Table lists 13 crystals that contain scandium with minimum optical phonon frequency and elastic constant C12, calculated with MACE-MPA-0+D3(BJ) in MACE.

| crystal | structure | min. optical phonon at Γ (cm⁻¹) | C12 (GPa) |
|---|---|---|---|
| ScBiSeO2 | I4mm | 64.77 | 56 |
| LaScAl2O6 | R3 | 153.72 | 136 |
| Sc2GaInSe6 | P-3m1 | -29.15 | 83 |
| ScAlO3 | R3c | 231.95 | 166 |
| YSc3InN5 | R3m | 85.47 | 109 |
| ScInCdO4 | R3m | 54.75 | 126 |
| Sc2AlInO6 | R3 | 168.08 | 152 |
| ScAl2InO6 | R3 | 167.51 | 160 |
| YSc2N3 | P-3m1 | 155.15 | 87 |
| RbScH4 | I-4m2 | -232.66 | 94 |
| Sc4ZnCdO8 | F-43m | 112.94 | 131 |
| Sc2Al2InN5 | I4/mmm | -100.02 | 90 |
| ScTaO4 | I-4m2 | 101.48 | 105 |

- Crystals with a higher elastic constant C12 mostly have a higher minimum optical phonon frequency as well.
- ScInCdO4 and YSc2N3 go against the trend. Elastic constant C12: 126 GPa and 87 GPa. Minimum optical phonon frequency: 54.75 cm⁻¹ and 155.15 cm⁻¹, so the minimum optical phonon frequency of ScInCdO4 is lower.
- Another exception: the elastic constant C12 of RbScH4 is higher than that of ScBiSeO2 (94 GPa vs. 56 GPa), yet the minimum optical phonon frequency of RbScH4 is lower (-232.66 cm⁻¹ vs. 64.77 cm⁻¹).

Convention for the table: imaginary phonon frequencies are given with a negative sign. Their presence indicates that the structure is not stable in this form. These calculations do not show whether all of these crystals can be made. Some exist only on paper.